**The surface energy and mean nearest-neighbour distance of films with (001) faces from calculation**

Calculations with MACE-MPA-0 in MACE gave the surface energy and mean nearest-neighbour distance for 18 films with (001) faces, which are tabulated below.

\begin{tabular}{lrrrr}
\hline
crystal & crystal structure & film & surface energy (J/m²) & mean nearest-neighbour distance (Å) \\
\hline
Ta2O5(001) & C2/m & 10.3 Å & 0.84 & 1.914 \\
MgO(001) & Pm-3n & 3.8 Å & 2.06 & 1.937 \\
BaWO4(001) & I4\_1/a & 6.3 Å & 0.39 & 1.975 \\
HfO2(001) & rutile & 4.8 Å & 2.24 & 2.003 \\
TiN(001) & rock salt & 8.3 Å & 1.22 & 2.053 \\
NbB(001) & Cmcm & 9.5 Å & 2.88 & 2.070 \\
Sc2GaN3(001) & I4/mmm & 13.2 Å & 1.08 & 2.077 \\
OsS2(001) & Pa-3 & 8.4 Å & 1.33 & 2.298 \\
MnGe(001) & P2\_13 & 4.8 Å & 1.12 & 2.449 \\
Al2Cu3(001) & C2/m & 4.3 Å & 1.36 & 2.480 \\
Fe(001) & bcc & 21.2 Å & 2.50 & 2.482 \\
Ni3Te2(001) & P2\_1/m & 15.2 Å & 0.62 & 2.508 \\
Ir(001) & fcc & 3.8 Å & 2.70 & 2.582 \\
AlAu(001) & Pnma & 6.3 Å & 0.96 & 2.597 \\
CoPt(001) & Pmma & 13.7 Å & 1.77 & 2.599 \\
TiGe2(001) & Fddd & 4.4 Å & 1.35 & 2.664 \\
Tc(001) & fcc & 15.5 Å & 2.59 & 2.674 \\
MgPb(001) & Pmma & 21.4 Å & 0.37 & 3.222 \\
\hline
\end{tabular}

Within this set of crystals, the mean nearest-neighbour distance showed no clear dependence on the surface energy. Among these crystals, the mean nearest-neighbour distance was largest for MgPb(001), with 3.222 Å, and smallest for Ta2O5(001), with 1.914 Å.